## Hydrogen-doped crystals: calculated change in volume per atom and distance to the site's neighbours

For 9 hydrogen-doped crystals I calculated the change in volume per atom and distance to the site's neighbours with PBE in Quantum ESPRESSO. The results are in the table that follows.

| crystal | crystal structure | defect | change in volume (%) | mean distance to neighbours (Å) |
|---|---|---|---|---|
| Na5C3N6 | Im-3m | H-doped, cell of 28 atoms | −1.4 | 1.15 |
| IrO2 | P4_2/mnm | H-doped, cell of 24 atoms | −0.9 | 1.93 |
| Ti2N | I4_1/amd | H-doped, cell of 30 atoms | −0.6 | 2.10 |
| HfO2 | P2_1/c | H-doped, cell of 24 atoms | −0.5 | 2.12 |
| Zr2HfN3 | I4/mmm | H-doped, cell of 30 atoms | −0.1 | 2.31 |
| CdO | rock salt | H-doped, cell of 32 atoms | 0.6 | 2.43 |
| Mg2Zn3CdO6 | P3m1 | H-doped, cell of 36 atoms | 1.1 | 2.16 |
| Mg4ZnO5 | C2/m | H-doped, cell of 30 atoms | 1.9 | 2.23 |
| K2TaBiO6 | Fm-3m | H-doped, cell of 30 atoms | 2.4 | 2.12 |

In general, a larger change in volume per atom goes with a larger distance to the site's neighbours in this set, with some exceptions. One exception is H-doped K2TaBiO6: its change in volume per atom is larger than that of H-doped Zr2HfN3 (2.4 % against −0.1 %), yet its distance to the site's neighbours is smaller (2.12 Å against 2.31 Å). I find the largest change in volume per atom for H-doped K2TaBiO6, 2.4 %, and the smallest change in volume per atom for H-doped Na5C3N6, −1.4 %.